We calculate the minimum optical phonon frequency and effective electron mass of 6 crystals that contain aluminium with r2SCAN in VASP and collect the values in the table below.

```
crystal     structure  min. optical phonon at Γ (cm⁻¹)  electron mass (mₑ)
ScAl2GaN4        P3m1                               96               0.922
AlIn2AsP2        P3m1                               48               0.097
Al3SbAsP           Cm                               85               0.328
Al3AsP2          P3m1                               84               0.324
Al2Ga3InN6      P-4m2                               97               0.232
AlIn2P3          Imm2                               72               0.132
```

Of all entries, ScAl2GaN4 reaches the largest effective electron mass (0.922 mₑ), while AlIn2AsP2 stays at the smallest (0.097 mₑ). The table shows a tendency for the effective electron mass to increase with the minimum optical phonon frequency. Al2Ga3InN6 and Al3SbAsP go against this tendency: Al2Ga3InN6 has the higher minimum optical phonon frequency (97 cm⁻¹ against 85 cm⁻¹), yet its effective electron mass is smaller (0.232 mₑ against 0.328 mₑ).